The 16 crystals that contain chlorine in the table were treated with LDA (VWN) in FLEUR MaX-R8.1, and their effective electron mass and band gap are given as calculated. All structures were first relaxed with PBEsol and then used for these calculations.

```
crystal                     electron mass (mₑ)  band gap (eV)
CsRbAgSbCl6 (F-43m)                       0.34           1.05
Cs2Ca2BrCl5 (Cmmm)                        0.36           4.81
In2AuCl3 (P-3m1)                          0.29           0.94
CdPb2Cl6 (P-31m)                          0.37           2.06
CdSnPbCl6 (P312)                          0.36           1.59
CsRbSnCl6 (F-43m)                         0.49           2.36
Cs2LiGaCl6 (Fm-3m)                        0.47           2.37
CsPbCl3 (cubic perovskite)                0.25           1.78
Rb2Ca2BrCl5 (Cmmm)                        0.40           4.36
Ag2ICl (P3m1)                             0.18           0.66
Cu2ICl (P3m1)                             0.17           0.39
Li5BrCl4 (I4/mmm)                         0.44           5.56
K2Ca2BrCl5 (Cmmm)                         0.43           4.16
Ca2NCl (R-3m)                             0.57           2.19
CdSn2Cl6 (P-31m)                          0.37           1.40
SrClF (P4/nmm)                            0.54           5.59
```

The band gap ranges from 0.39 eV for Cu2ICl to 5.59 eV for SrClF. Crystals with a larger band gap tend to have a larger effective electron mass as well. Cs2Ca2BrCl5 is an exception: its band gap is larger than that of Ca2NCl (4.81 eV against 2.19 eV), yet its effective electron mass is smaller (0.36 mₑ against 0.57 mₑ). Replacing one element by its heavier group neighbours raises the band gap at every step: K2Ca2BrCl5 4.16 eV, Rb2Ca2BrCl5 4.36 eV, Cs2Ca2BrCl5 4.81 eV. Of the crystals listed, 4 contain bromine. Their band gap averages 4.72 eV, that of the others 1.86 eV.